Volume per atom, Debye temperature and longitudinal speed of sound of crystals of space group Pmmm

Here are 12 crystals of space group Pmmm with their volume per atom, Debye temperature and longitudinal speed of sound, all calculated with MACE-MPA-0 in MACE.

| crystal | volume per atom (Å³) | elastic Debye temperature (K) | longitudinal speed of sound (km/s) |
|---|---|---|---|
| TaNb3C4 | 11.37 | 664 | 8.02 |
| YSc3In2N6 | 12.55 | 631 | 7.51 |
| Sr2ScMnO5F | 12.92 | 586 | 6.97 |
| Hf4Ti2SiGeO16 | 11.20 | 569 | 6.97 |
| MnFeNiPd | 13.16 | 408 | 5.34 |
| Fe3Co3Pt2 | 12.75 | 375 | 5.07 |
| Ni2CuSn | 13.34 | 362 | 4.93 |
| MnFePd2 | 14.54 | 359 | 5.08 |
| ZrTaSiGe | 17.51 | 323 | 5.01 |
| ZrHfSiGe | 18.69 | 279 | 4.81 |
| Cd4TeSe2S | 24.27 | 215 | 3.55 |
| CoPd3Si8 | 15.43 | 212 | 5.38 |

Cd4TeSe2S has the largest volume per atom in the table, 24.27 Å³, and Hf4Ti2SiGeO16 the smallest, 11.20 Å³. The Debye temperature and the volume per atom mostly run against each other. A higher Debye temperature usually comes with a smaller volume per atom. Compare YSc3In2N6 with Hf4Ti2SiGeO16. The Debye temperature is 631 K for YSc3In2N6 and 569 K for Hf4Ti2SiGeO16. The volume per atom is 12.55 Å³ and 11.20 Å³. So YSc3In2N6 has the higher Debye temperature and yet the larger volume per atom. Another exception comes from ZrHfSiGe and CoPd3Si8. The Debye temperature of ZrHfSiGe is higher, at 279 K compared with 212 K for CoPd3Si8, but ZrHfSiGe still shows a volume per atom of 18.69 Å³, which is larger than the 15.43 Å³ of CoPd3Si8. Nearly the same Debye temperature, 215 K for Cd4TeSe2S and 212 K for CoPd3Si8, comes here with clearly different values of volume per atom: 24.27 Å³ and 15.43 Å³.